The table lists the defect formation energy and maximum shift of a host atom of 13 arsenic interstitials in crystals that contain arsenic, calculated with SevenNet-l3i5 in SevenNet.

\begin{tabular}{lrrrr}
\hline
crystal & crystal structure & defect & defect formation energy (eV) & max. shift of a host atom (Å) \\
\hline
TaSiAs & P4/nmm & As interstitial, cell of 25 atoms & 3.978 & 2.22 \\
Al2SbAs & P3m1 & As interstitial, cell of 37 atoms & 1.504 & 1.33 \\
In2SbAs & P-4m2 & As interstitial, cell of 33 atoms & 1.501 & 1.30 \\
InAs & zinc blende & As interstitial, cell of 33 atoms & 1.898 & 1.30 \\
GaIn3As3P & Amm2 & As interstitial, cell of 33 atoms & 1.994 & 1.30 \\
Al3In3AsP5 & P3m1 & As interstitial, cell of 37 atoms & 2.118 & 1.26 \\
AlAs & zinc blende & As interstitial, cell of 33 atoms & 3.483 & 1.24 \\
AlGa4As5 & Cm & As interstitial, cell of 31 atoms & 2.417 & 1.22 \\
AlGaAsP & Pmm2 & As interstitial, cell of 33 atoms & 2.646 & 1.17 \\
RbZn4As3 & P4/mmm & As interstitial, cell of 33 atoms & 1.214 & 1.14 \\
SrNi2As2 & I4/mmm & As interstitial, +1.2\% biaxial strain in the (001) plane, cell of 26 atoms & 1.953 & 1.14 \\
CdAs2 & I4\_122 & As interstitial, cell of 25 atoms & 0.796 & 0.90 \\
AlIn6As7 & I-4m2 & As interstitial, cell of 29 atoms & 2.104 & 0.80 \\
\hline
\end{tabular}

In this table, the defect formation energy and the maximum shift of a host atom show no clear relation. Of all entries, the As interstitial in TaSiAs reaches the highest defect formation energy (3.978 eV) and the As interstitial in CdAs2 the lowest (0.796 eV).

The defects are neutral. Their energies refer to atoms exchanged with the pure elements.